**Calculated density and lattice parameter a of crystals of space group P31m**

The table collects PBE+D3(BJ) results from GPAW 26.7.0 for the density and lattice parameter a of 11 crystals of space group P31m.

<table>
<tr><th>crystal</th><th>density (g/cm³)</th><th>a (Å)</th></tr>
<tr><td>Si6GeC5</td><td>3.54</td><td>5.56</td></tr>
<tr><td>Al4Te2SeS</td><td>3.72</td><td>6.67</td></tr>
<tr><td>Al3Ga3Sb3AsP2</td><td>4.43</td><td>7.11</td></tr>
<tr><td>ZrHfBr3Cl3</td><td>4.48</td><td>6.59</td></tr>
<tr><td>Ga6In6TeSe9S2</td><td>5.14</td><td>6.72</td></tr>
<tr><td>Al2GaIn9Se12</td><td>5.21</td><td>6.84</td></tr>
<tr><td>In6SbAs2P3</td><td>5.24</td><td>7.40</td></tr>
<tr><td>AlGa2In9Te3Se9</td><td>5.45</td><td>6.97</td></tr>
<tr><td>Hf3SeS5</td><td>6.48</td><td>6.27</td></tr>
<tr><td>GePb6C5</td><td>9.37</td><td>6.67</td></tr>
<tr><td>PtBi2</td><td>13.39</td><td>6.59</td></tr>
</table>

No consistent trend links the lattice parameter a to the density among the crystals listed. Ga6In6TeSe9S2 and GePb6C5 have nearly the same lattice parameter a (6.72 Å and 6.67 Å), but their density differs clearly (5.14 g/cm³ against 9.37 g/cm³).

Whether each of these crystals can actually be made lies outside what these calculations show, and some exist only on paper.